# Maximum atomic spin moment and maximum gap near the Fermi level for a set of point defects in crystals that contain oxygen

The values of maximum atomic spin moment and maximum gap near the Fermi level below were calculated, not measured. They cover 11 point defects in crystals that contain oxygen and were obtained with MS1 in VASP 6.6.1. Structure relaxation was done separately, with r2SCAN.

```
crystal,crystal structure,defect,max. spin moment of an atom (μB),max. gap near the Fermi level (eV)
In2O3,R-3c,"Be-doped, cell of 30 atoms",0.264,1.3
SrTiO3,I4/mcm,"Ba-doped, cell of 40 atoms",0.284,1.5
HfO2,P2_1/c,"Mo-doped, cell of 24 atoms",1.646,2.0
Mg2VO3,Immm,"V vacancy, cell of 47 atoms",2.548,2.0
SrSiO3,cubic perovskite,"H-doped, cell of 40 atoms",0.256,2.3
In2Si2O7,Fd-3m,"Cd-doped, cell of 44 atoms",0.106,2.5
Ga2O3,C2/m,"Ca-doped, cell of 30 atoms",0.206,2.6
CaO,rock salt,"As-doped, cell of 32 atoms",0.343,2.8
Y3TaO7,Cmcm,"Hf-doped, cell of 44 atoms",0.528,3.0
Mg14Ge5O24,Pbam,"Mg vacancy (site 6 of 6), cell of 85 atoms",0.521,3.3
ScTaO4,P2/c,"Hf-doped, cell of 24 atoms",0.200,4.4
```

No clear pattern links the maximum gap near the Fermi level to the maximum atomic spin moment in this set.